The band gaps shown here were obtained from PBE calculations in CP2K for 10 crystals that contain titanium. Before these calculations, all structures had been relaxed with r2SCAN. The column with the mean atomic mass was added from the formulas and was not an output of the calculations.

| crystal | mean atomic mass (u) | band gap (eV) |
|---|---|---|
| TiW6 (Fmmm) | 164 | 0.00 |
| Ti4Ta2WMoSi8 (Amm2) | 66 | 0.00 |
| Hf3TiO8 (Cmmm) | 59 | 1.73 |
| HfTiVN3 (P-3m1) | 53 | 0.00 |
| HfTi2CN2 (Imm2) | 52 | 0.00 |
| Ti2NbMoSi4 (Pmm2) | 50 | 0.00 |
| BaSr2Ti3O9 (P-3m1) | 40 | 1.77 |
| SrCaZrTiO6 (F-43m) | 36 | 2.48 |
| Sc2TiFeO6 (Amm2) | 29 | 0.75 |
| TiSiO4 (P321) | 23 | 3.71 |

Crystals with a higher mean atomic mass tended to have a smaller band gap. The trend was broken by Hf3TiO8 and Ti2NbMoSi4: although the mean atomic mass of Hf3TiO8 (59 u) was higher than that of Ti2NbMoSi4 (50 u), its band gap (1.73 eV) was larger than that of Ti2NbMoSi4 (0.00 eV). Averaged over the 5 crystals that contain oxygen, the band gap was 2.09 eV. For the other crystals it was 0.00 eV. Band gaps calculated with PBE are usually smaller than measured ones.